We calculated the volume per atom, band gap on the k-point mesh and net spin moment per atom of 11 crystals of space group Pnma with PBE+U, running the calculations in VASP. The table gathers the results. Gaps under 0.1 eV are given as zero.

\begin{tabular}{lrrr}
\hline
crystal & volume per atom (Å³) & gap on the k-point mesh (eV) & net moment per atom (μB) \\
\hline
CrBiO3 & 12.14 & 2.24 & 0.00 \\
TlFeCoO4 & 12.40 & 0.17 & 0.29 \\
MnCuAsO4 & 12.89 & 0.00 & 0.00 \\
EuNi4Si2 & 14.17 & 0.00 & 1.00 \\
V2TlO4 & 14.21 & 1.19 & 0.43 \\
MnSeO4 & 14.25 & 1.89 & 0.00 \\
EuMoBC & 15.57 & 0.00 & 1.74 \\
NaVPbO4 & 16.08 & 2.44 & 0.00 \\
KCoAg2O3 & 18.58 & 0.51 & 0.00 \\
Gd3NiSn2 & 26.43 & 0.00 & 3.71 \\
Eu3TlAs3 & 29.71 & 0.00 & 3.00 \\
\hline
\end{tabular}

As a rough rule, crystals with a larger net spin moment per atom tend to have a smaller band gap on the k-point mesh. V2TlO4 and MnCuAsO4 run against this tendency. V2TlO4 has the larger net spin moment per atom of the two (0.43 μB and 0.00 μB), while its band gap on the k-point mesh is larger (1.19 eV and 0.00 eV). Group the crystals by whether they contain oxygen. The 7 that do have a mean net spin moment per atom of 0.10 μB, the others one of 2.36 μB.